## Point defects in crystals that contain aluminium: calculated change in volume per atom and maximum gap near the Fermi level

Below are the change in volume per atom and maximum gap near the Fermi level for 8 point defects in crystals that contain aluminium. All values come from r2SCAN calculations that I ran in the unnamed plane-wave code.

```json
[
  {"crystal": "LaAlO3", "crystal structure": "R-3c", "defect": "Ga-doped, cell of 40 atoms", "change in volume (%)": 1.0, "max. gap near the Fermi level (eV)": 4.50},
  {"crystal": "AlIn3P4", "crystal structure": "P-42m", "defect": "6.25% Se, −2.4% biaxial strain in the (001) plane", "change in volume (%)": 0.9, "max. gap near the Fermi level (eV)": 1.61},
  {"crystal": "AlBiO3", "crystal structure": "R3c", "defect": "12.5% Sb", "change in volume (%)": 0.5, "max. gap near the Fermi level (eV)": 3.24},
  {"crystal": "YAlInN3", "crystal structure": "P3m1", "defect": "Ti-doped, cell of 54 atoms", "change in volume (%)": 0.5, "max. gap near the Fermi level (eV)": 1.16},
  {"crystal": "AlInAsP", "crystal structure": "R3m", "defect": "S-doped, +3% biaxial strain in the (0001) plane, cell of 28 atoms", "change in volume (%)": 0.1, "max. gap near the Fermi level (eV)": 1.02},
  {"crystal": "Al5GaAs2P4", "crystal structure": "P3m1", "defect": "Si-doped, cell of 48 atoms", "change in volume (%)": -0.5, "max. gap near the Fermi level (eV)": 1.57},
  {"crystal": "Al3As2P", "crystal structure": "P3m1", "defect": "S-doped, cell of 24 atoms", "change in volume (%)": -0.5, "max. gap near the Fermi level (eV)": 1.44},
  {"crystal": "Al2SbAs", "crystal structure": "P3m1", "defect": "16.7% Zn", "change in volume (%)": -0.5, "max. gap near the Fermi level (eV)": 0.53}
]
```

The data show a positive link between change in volume per atom and maximum gap near the Fermi level, although some crystals may not follow it. One exception is Ti-doped YAlInN3: its change in volume per atom is larger than that of Si-doped Al5GaAs2P4 (0.5 % against -0.5 %), yet its maximum gap near the Fermi level is smaller (1.16 eV against 1.57 eV). S-doped AlInAsP and S-doped Al3As2P do not follow the tendency either. With 0.1 % against -0.5 %, S-doped AlInAsP has the larger change in volume per atom, but its maximum gap near the Fermi level is smaller, at 1.02 eV compared with 1.44 eV for S-doped Al3As2P. No crystal in the table exceeds Ga-doped LaAlO3 in maximum gap near the Fermi level (4.50 eV), and none falls below Al2SbAs with 16.7% Zn (0.53 eV). I split the table into the 4 crystals that contain arsenic and the remainder. The mean maximum gap near the Fermi level is 1.14 eV in the first group and 2.63 eV in the second.